**Calculated change in volume per atom, substitution energy and distance to the site's neighbours of gallium-doped crystals**

The table that follows reports the change in volume per atom, substitution energy and distance to the site's neighbours of 16 gallium-doped crystals, each calculated with SevenNet-l3i5 in SevenNet 0.13.0.

```json
[
  {"crystal": "Nb3Al5", "crystal structure": "Pmmm", "defect": "Ga-doped, cell of 32 atoms", "change in volume (%)": -0.06, "substitution energy (eV)": 0.02, "mean distance to neighbours (Å)": 2.8865},
  {"crystal": "Ti3Al", "crystal structure": "P6_3/mmc", "defect": "Ga-doped, cell of 24 atoms", "change in volume (%)": -0.39, "substitution energy (eV)": -0.15, "mean distance to neighbours (Å)": 2.8523},
  {"crystal": "Mg2Zn2Hg3Te7", "crystal structure": "Cm", "defect": "Ga-doped, cell of 28 atoms", "change in volume (%)": 0.65, "substitution energy (eV)": 0.36, "mean distance to neighbours (Å)": 2.7281},
  {"crystal": "MgZnSe2", "crystal structure": "R-3m", "defect": "Ga-doped, cell of 28 atoms", "change in volume (%)": 0.28, "substitution energy (eV)": 0.18, "mean distance to neighbours (Å)": 2.6632},
  {"crystal": "TiSi", "crystal structure": "Pnma", "defect": "Ga-doped, cell of 32 atoms", "change in volume (%)": 0.74, "substitution energy (eV)": 0.75, "mean distance to neighbours (Å)": 2.6147},
  {"crystal": "Co2NiRuSi8", "crystal structure": "P4/mmm", "defect": "Ga-doped, cell of 24 atoms", "change in volume (%)": 4.16, "substitution energy (eV)": 2.18, "mean distance to neighbours (Å)": 2.5752},
  {"crystal": "SiGe2Pb", "crystal structure": "P-4m2", "defect": "Ga-doped, cell of 32 atoms", "change in volume (%)": 0.55, "substitution energy (eV)": -0.09, "mean distance to neighbours (Å)": 2.5164},
  {"crystal": "Si3Ge4Sn", "crystal structure": "P-43m", "defect": "Ga-doped, cell of 32 atoms", "change in volume (%)": -1.24, "substitution energy (eV)": -0.09, "mean distance to neighbours (Å)": 2.4956},
  {"crystal": "ZnHgSe2", "crystal structure": "R3m", "defect": "Ga-doped, −1% biaxial strain in the (0001) plane, cell of 28 atoms", "change in volume (%)": -0.84, "substitution energy (eV)": -1.20, "mean distance to neighbours (Å)": 2.4526},
  {"crystal": "Cd2SeS", "crystal structure": "P3m1", "defect": "Ga-doped, cell of 36 atoms", "change in volume (%)": -1.12, "substitution energy (eV)": -0.17, "mean distance to neighbours (Å)": 2.4434},
  {"crystal": "YSi2", "crystal structure": "I4_1/amd", "defect": "Ga-doped, cell of 54 atoms", "change in volume (%)": 0.14, "substitution energy (eV)": -0.36, "mean distance to neighbours (Å)": 2.4139},
  {"crystal": "Si9Ge", "crystal structure": "R3m", "defect": "Ga-doped, cell of 40 atoms", "change in volume (%)": 0.32, "substitution energy (eV)": 0.16, "mean distance to neighbours (Å)": 2.4093},
  {"crystal": "Zn3Hg3SeS5", "crystal structure": "P3m1", "defect": "Ga-doped, cell of 36 atoms", "change in volume (%)": 0.35, "substitution energy (eV)": 0.39, "mean distance to neighbours (Å)": 2.3828},
  {"crystal": "FeCo3B4", "crystal structure": "Pm", "defect": "Ga-doped, cell of 32 atoms", "change in volume (%)": 2.14, "substitution energy (eV)": 1.58, "mean distance to neighbours (Å)": 2.2525},
  {"crystal": "SiGeSn2O8", "crystal structure": "Cmmm", "defect": "Ga-doped, cell of 48 atoms", "change in volume (%)": 0.07, "substitution energy (eV)": -0.06, "mean distance to neighbours (Å)": 2.0129},
  {"crystal": "ScInSi2O7", "crystal structure": "C2", "defect": "Ga-doped, cell of 33 atoms", "change in volume (%)": 2.20, "substitution energy (eV)": 4.80, "mean distance to neighbours (Å)": 1.8306}
]
```

As a rule, though not without exceptions, a larger change in volume per atom goes along with a higher substitution energy in this set. Compare Ga-doped YSi2 with Ga-doped Si3Ge4Sn. The change in volume per atom is larger for Ga-doped YSi2 (0.14 % against -1.24 %), but the substitution energy of Ga-doped YSi2 is lower (-0.36 eV against -0.09 eV). The highest substitution energy in the table belongs to Ga-doped ScInSi2O7 (4.80 eV), and the lowest belongs to Ga-doped ZnHgSe2 (-1.20 eV).

Energies of the neutral defects are given relative to the pure elements, with which atoms are exchanged.